## Calculated effective electron mass and formation energy for crystals that contain bromine

We calculated the effective electron mass and formation energy of 13 crystals that contain bromine with r2SCAN, using GPAW 26.7.0. The results are summarized in the table. The mean atomic mass comes from the formula of each crystal rather than from the calculations.

| crystal | structure | electron mass (mₑ) | formation energy (eV/atom) | mean atomic mass (u) |
|---|---|---|---|---|
| CsPbIBr2 | P4/mmm | 0.185 | -1.50 | 125 |
| Cs2IBr | P4/mmm | 0.316 | -2.00 | 118 |
| CsGeI2Br | Pmmm | 0.203 | -1.12 | 108 |
| CsSnIBr2 | P4/mmm | 0.085 | -1.37 | 108 |
| CsSnBr3 | cubic perovskite | 0.128 | -1.48 | 98 |
| CsCaBr3 | cubic perovskite | 0.347 | -2.37 | 83 |
| Na2PdI2Br4 | I4/mmm | 0.113 | -0.94 | 81 |
| Na2AgSbBr6 | Fm-3m | 0.277 | -1.04 | 76 |
| ZnCd2Br4F2 | Pmmm | 0.300 | -1.44 | 72 |
| K2GeBr6 | Fm-3m | 0.332 | -1.34 | 70 |
| Li2PdBr4 | P4/mmm | 0.607 | -1.15 | 63 |
| Y2MgP2Br2 | R3m | 0.433 | -1.55 | 61 |
| K5Br2Cl3 | C2/m | 0.423 | -2.17 | 46 |

As a rule, the mean atomic mass is lower where the effective electron mass is larger, though the trend is not strict. For Cs2IBr and Na2PdI2Br4, the relation is reversed. The effective electron mass of Cs2IBr is larger (0.316 mₑ against 0.113 mₑ), but its mean atomic mass is higher (118 u against 81 u). Among these crystals, Li2PdBr4 has the largest effective electron mass (0.607 mₑ) and CsSnIBr2 the smallest (0.085 mₑ). Of the crystals listed, 5 contain iodine. Their mean effective electron mass is 0.180 mₑ, compared with 0.356 mₑ for the others.